## Values of volume per atom and formation energy for a set of crystals that contain germanium

Each row of the table is one of 7 crystals that contain germanium. The volume per atom and formation energy are given for each. The calculations used PET-OMAD-S and were run in UPET 0.3.1.

| crystal | volume per atom (Å³) | formation energy (eV/atom) |
|---|---|---|
| Si5Ge4Pb3C4 (Pm) | 17.474 | 0.4545 |
| TaWSi3Ge (Amm2) | 14.242 | -0.3604 |
| SiGe2Sn (I-42d) | 24.531 | 0.0370 |
| Si4Ge5Sn (I-4) | 22.436 | 0.0288 |
| HfSiGe3SnN8 (Pm) | 13.296 | -0.4373 |
| GaRu3Ge2 (P6/mmm) | 16.311 | -0.0102 |
| SiGeSn4N8 (Pm) | 14.748 | -0.0487 |

Which crystal has the largest volume per atom? It is SiGe2Sn, at 24.531 Å³. The smallest belongs to HfSiGe3SnN8, at 13.296 Å³. Now compare volume per atom and formation energy. Crystals with a larger volume per atom mostly have a higher formation energy as well. This is a tendency, not a strict rule. The trend does not hold for every pair. Compare SiGe2Sn with Si5Ge4Pb3C4. The volume per atom of SiGe2Sn is 24.531 Å³, that of Si5Ge4Pb3C4 is 17.474 Å³. But the formation energy of SiGe2Sn is lower, at 0.0370 eV/atom against 0.4545 eV/atom.

Keep in mind that not every crystal here has been made. Some exist only on paper, and the calculations cannot tell which.